The table lists the density of states near the Fermi level, distance to the site's neighbours and change in volume per atom of 16 point defects in crystals that contain palladium, calculated with r2SCAN in the unnamed code.

```
crystal      crystal structure                                           defect  DOS within 0.4 eV of the Fermi level (states/eV per atom)  mean distance to neighbours (Å)  change in volume (%)
AuPdSn8                   C222                       Bi-doped, cell of 30 atoms                                                        0.4                            3.054                 0.664
Sr2InPd2                  C2/c                       Hg-doped, cell of 30 atoms                                                        0.4                            2.851                -0.365
CaNbPd6                 P4/mmm                       Mg-doped, cell of 32 atoms                                                        0.4                            2.838                -1.346
BaZnPdSb2               P4/nmm                       Bi-doped, cell of 30 atoms                                                        0.3                            2.829                 0.630
Pd5GeSn                 P4/mmm                       Mg-doped, cell of 28 atoms                                                        0.2                            2.825                -0.633
In3Pd2                   P-3m1                                         5.56% Pb                                                        0.3                            2.816                 1.001
V3Pd                     Pm-3n                                         16.7% Mo                                                        1.2                            2.802                 2.295
TiPd3                 P6_3/mmc                                         2.78% Au                                                        0.5                            2.784                 0.421
NiCuPdSn                  Pmmm                                         12.5% Ag                                                        0.4                            2.748                 0.666
Pd                         fcc                                         6.25% Ta                                                        1.2                            2.738                 0.444
Ti2Pd                   I4/mmm                                         5.56% Pt                                                        0.7                            2.727                -0.027
Ti2PdPt9                P4/mmm                       Cu-doped, cell of 24 atoms                                                        0.7                            2.721                -0.795
AlPd                 CsCl type                       Pt-doped, cell of 32 atoms                                                        0.3                            2.641                 0.077
NiPd2Pt5Si8                 Pm                                         6.25% Ga                                                        0.2                            2.612                 0.287
Cu3Pd                     R-3m  11.1% Zn, −1% biaxial strain in the (111) plane                                                        0.3                            2.556                -0.426
NiPd2PtGe4                  Pm                                         6.25% As                                                        0.3                            2.541                 0.434
```

In this table the change in volume per atom and the density of states near the Fermi level show no clear relation. V3Pd with 16.7% Mo has the largest change in volume per atom in the table, 2.295 %. The smallest value, -1.346 %, belongs to Mg-doped CaNbPd6.